Computed elastic constant C13 and elastic constant C44, crystals of space group P-3m1 that contain carbon

For 8 crystals of space group P-3m1 that contain carbon I calculated the elastic constant C13 and elastic constant C44 with PET-OMat-S, using UPET. The results are in the table.

| crystal | C13 (GPa) | C44 (GPa) |
|---|---|---|
| Cs4AgRhC4 | 5 | 2 |
| Cs4CuRhC4 | 6 | 4 |
| Cs4AuRhC4 | 7 | 3 |
| Na4PdPtC4 | 14 | 9 |
| Ti3Al2W3C4 | 122 | 143 |
| Hf2TaC3 | 145 | 204 |
| ZrNbC2 | 150 | 182 |
| ZrTaC2 | 153 | 199 |

Of all entries, Hf2TaC3 comes out with the highest elastic constant C44 (204 GPa). The lowest elastic constant C44 is that of Cs4AgRhC4, at 2 GPa. Sorting by elastic constant C13 roughly sorts by elastic constant C44 too, since higher elastic constants C13 tend to come with higher elastic constants C44. An exception is Cs4AuRhC4: its elastic constant C13 is higher than that of Cs4CuRhC4 (7 GPa against 6 GPa), yet its elastic constant C44 is lower (3 GPa against 4 GPa). The 3 crystals that contain caesium have a mean elastic constant C44 of 3 GPa, the others one of 147 GPa.